## Calculated volume per atom and density of crystals of three elements

This table holds calculated volume per atom and density for 12 crystals of three elements. I ran the calculations in UPET 0.3.1 at the PET-OMat-S level. The mean atomic mass in the table is not a calculated result. It follows from the formula.

<table>
<tr><th>crystal</th><th>volume per atom (Å³)</th><th>density (g/cm³)</th><th>mean atomic mass (u)</th></tr>
<tr><td>La4Bi3Sb (Pm-3m)</td><td>36.5</td><td>7.42</td><td>163.0</td></tr>
<tr><td>ZrGeSb (P4/nmm)</td><td>21.4</td><td>7.40</td><td>95.2</td></tr>
<tr><td>TlMo6Se8 (R-3)</td><td>22.6</td><td>6.92</td><td>94.1</td></tr>
<tr><td>YIn3C3 (P6_3/mmc)</td><td>16.6</td><td>6.69</td><td>67.1</td></tr>
<tr><td>Ge3SeS2 (P2/m)</td><td>21.0</td><td>4.75</td><td>60.2</td></tr>
<tr><td>Mn7FeNi8 (Fmmm)</td><td>12.3</td><td>7.69</td><td>56.9</td></tr>
<tr><td>Al2PbS4 (Cccm)</td><td>23.8</td><td>3.88</td><td>55.6</td></tr>
<tr><td>K2PtCl6 (Fm-3m)</td><td>27.9</td><td>3.22</td><td>54.0</td></tr>
<tr><td>VSn3O8 (P2)</td><td>11.8</td><td>6.26</td><td>44.6</td></tr>
<tr><td>MnAl2Co (P4/mmm)</td><td>12.2</td><td>5.73</td><td>42.0</td></tr>
<tr><td>CaMnO2 (R-3m)</td><td>12.7</td><td>4.16</td><td>31.8</td></tr>
<tr><td>NaAlO2 (Pna2_1)</td><td>12.7</td><td>2.67</td><td>20.5</td></tr>
</table>

Of the crystals listed, Mn7FeNi8 has the highest density (7.69 g/cm³) and NaAlO2 the lowest density (2.67 g/cm³). I find that a higher mean atomic mass usually goes with a higher density here.

I note TlMo6Se8 and Mn7FeNi8 as one departure from the rule. The mean atomic mass of TlMo6Se8 (94.1 u) is higher than that of Mn7FeNi8 (56.9 u), and still its density, 6.92 g/cm³, is lower than 7.69 g/cm³. Although the atoms of TlMo6Se8 are heavier than those of Mn7FeNi8, TlMo6Se8 has the lower density, because its volume per atom is 22.6 Å³ compared with 12.3 Å³. Compared with MnAl2Co, Al2PbS4 is also out of line. Its mean atomic mass is higher (55.6 u against 42.0 u), whereas its density is lower (3.88 g/cm³ against 5.73 g/cm³). Because the atoms of Al2PbS4 occupy 23.8 Å³ each and those of MnAl2Co occupy 12.2 Å³, Al2PbS4 ends up less dense, even with the larger mean atomic mass. The 3 crystals that contain aluminium have a mean density of 4.09 g/cm³, the others one of 6.06 g/cm³.